Calculated density and mean nearest-neighbour distance of crystals of space group P6_3/mmc that contain silicon

Calculated with PET-OMat-S in UPET 0.3.1, the density and mean nearest-neighbour distance of 7 crystals of space group P6_3/mmc that contain silicon are collected in the table below. The mean atomic mass is not a calculated result but follows from the formula.

```
crystal  density (g/cm³)  mean nearest-neighbour distance (Å)  mean atomic mass (u)
SiSn                4.37                                2.493                 73.40
SrZnSi              4.13                                2.776                 60.36
SiGe2               5.34                                2.748                 57.78
CaNi2Si             4.57                                2.464                 46.39
V3Si                5.69                                2.588                 45.23
NiSi                4.72                                2.232                 43.39
SiO2                1.92                                1.615                 20.03
```

Crystals with a higher mean atomic mass mostly have a larger mean nearest-neighbour distance as well. An exception is SiSn against SiGe2: SiSn has the higher mean atomic mass of the two (73.40 u against 57.78 u), yet its mean nearest-neighbour distance of 2.493 Å is smaller than that of SiGe2 (2.748 Å). Among these crystals, SrZnSi has the largest mean nearest-neighbour distance, at 2.776 Å, while SiO2 has the smallest, at 1.615 Å.